**Results for crystals of space group P6_3/mmc: density and volume per atom**

The table lists density and volume per atom for 9 crystals of space group P6_3/mmc, calculated with r2SCAN in VASP. The mean atomic mass depends only on the formula of a crystal and is therefore not part of the calculated results.

| crystal | mean atomic mass (u) | density (g/cm³) | volume per atom (Å³) |
|---|---|---|---|
| Sr2MgAl3 | 46.7 | 3.1 | 25.1 |
| Cu | 63.5 | 9.2 | 11.5 |
| Al | 27.0 | 2.8 | 15.9 |
| LiCl | 21.2 | 1.8 | 19.4 |
| Ni2Si | 48.5 | 7.6 | 10.7 |
| MoSe2 | 84.6 | 6.6 | 21.2 |
| MoTe2 | 117.0 | 7.2 | 27.0 |
| MoS2 | 53.4 | 4.7 | 19.0 |
| BBi | 109.9 | 8.7 | 21.0 |

Among these crystals, Cu has the highest density, 9.2 g/cm³, and LiCl has the lowest, 1.8 g/cm³. Crystals with a higher density tend to have a higher mean atomic mass as well, though not in every case. The tendency does not hold for Cu and MoTe2. Although the density of Cu is higher (9.2 g/cm³ compared with 7.2 g/cm³), its mean atomic mass of 63.5 u is lower than the 117.0 u of MoTe2. The lower density of MoTe2 compared with Cu comes entirely from the space its atoms occupy. Its volume per atom is 27.0 Å³, while that of Cu is 11.5 Å³, and this difference is large enough to offset the heavier atoms of MoTe2. In the series MoS2 4.7 g/cm³, MoSe2 6.6 g/cm³, MoTe2 7.2 g/cm³, only one element changes, moving down a group of the periodic table, and the density rises at each step.